**Table of distance to the site's neighbours, substitution energy and change in volume per atom: point defects in crystals that contain gallium**

This page collects calculated values of distance to the site's neighbours, substitution energy and change in volume per atom for 9 point defects in crystals that contain gallium. All calculations were carried out in the unnamed code with r2SCAN+D4.

\begin{tabular}{lrrrrr}
\hline
crystal & crystal structure & defect & mean distance to neighbours (Å) & substitution energy (eV) & change in volume (\%) \\
\hline
AlGaBAs3 & P3m1 & Si-doped, cell of 54 atoms & 2.346 & 1.3 & -0.22 \\
Ga3InSe3S & P3m1 & As-doped, cell of 32 atoms & 2.396 & 1.6 & -0.80 \\
GaSe & P-6m2 & Li-doped, cell of 32 atoms & 2.613 & 0.7 & 0.73 \\
GaN & zinc blende & Br-doped, cell of 32 atoms & 2.547 & 5.8 & 6.44 \\
Ca2Ga2O5 & Ima2 & S-doped, cell of 36 atoms & 2.244 & 4.1 & 4.37 \\
Ga2CuAsSe2 & I-4m2 & Cl-doped, cell of 30 atoms & 2.623 & 0.9 & 1.41 \\
Th2Ga & I4/mcm & Si-doped, cell of 24 atoms & 3.109 & -0.4 & -0.16 \\
AlGaInP3 & P3m1 & Cd-doped, +1\% biaxial strain in the (0001) plane, cell of 24 atoms & 2.520 & 1.2 & 0.40 \\
Ga3InSeS3 & P3m1 & P-doped, cell of 32 atoms & 2.298 & 1.7 & -0.99 \\
\hline
\end{tabular}

Of all entries, Si-doped Th2Ga shows the largest distance to the site's neighbours (3.109 Å). At the other end stands S-doped Ca2Ga2O5, with 2.244 Å. There is a general tendency for the distance to the site's neighbours to decrease as the substitution energy increases, with some departures from it. Br-doped GaN and Si-doped AlGaBAs3 run counter to this tendency. Br-doped GaN has the higher substitution energy of the two, 5.8 eV against 1.3 eV, but a larger distance to the site's neighbours, 2.547 Å against 2.346 Å. The defect energies are for neutral defects, with atoms exchanged with the pure elements.